## Crystals of space group I-4 and their estimated Vickers hardness and lattice parameter a

The estimated Vickers hardness and lattice parameter a given here for 9 crystals of space group I-4 are calculated values, obtained with PET-OMat-S+D3(BJ) in UPET.

\begin{tabular}{lrr}
\hline
crystal & estimated Vickers hardness (GPa) & a (Å) \\
\hline
Si5CN8 & 27 & 6.38 \\
Al5AsP4 & 7 & 8.68 \\
In5AsP4 & 4 & 9.38 \\
Ga5Sb4As & 5 & 9.55 \\
SiGe5N8 & 16 & 6.80 \\
Ga4InAs5 & 5 & 9.12 \\
Ga4InAsP4 & 6 & 8.81 \\
Ga5AsP4 & 7 & 8.68 \\
Si5GeN8 & 22 & 6.49 \\
\hline
\end{tabular}

The estimated Vickers hardness ranges from 4 GPa for In5AsP4 to 27 GPa for Si5CN8. A larger lattice parameter a is in general accompanied by a lower estimated Vickers hardness. One departure is seen for Ga5Sb4As, whose lattice parameter a of 9.55 Å is larger than the 9.38 Å of In5AsP4, while its estimated Vickers hardness of 5 GPa is higher than the 4 GPa of In5AsP4. Averaged over the 3 crystals that contain silicon, the estimated Vickers hardness is 22 GPa, compared with 6 GPa for the rest of the table.